For 7 crystals that contain iron, the volume per atom and net spin moment per atom were calculated with MS-B86bl using VASP and are given below.

```
crystal	structure	volume per atom (Å³)	net moment per atom (μB)
FeSiGe	I4/mmm	13.2	0.05
Fe3Pt	Cu3Au type	12.9	2.25
AlFeNiIr	Pmmm	12.6	0.91
NbFe3	Cu3Au type	12.2	0.70
TaFe3	Cu3Au type	12.2	0.71
AlFe3	Fm-3m	11.8	1.66
Fe3Mo	Cu3Au type	11.6	0.50
```

Values of net spin moment per atom extend from 0.05 μB, calculated for FeSiGe, up to 2.25 μB, calculated for Fe3Pt. The net spin moment per atom shows no clear dependence on the volume per atom among these crystals.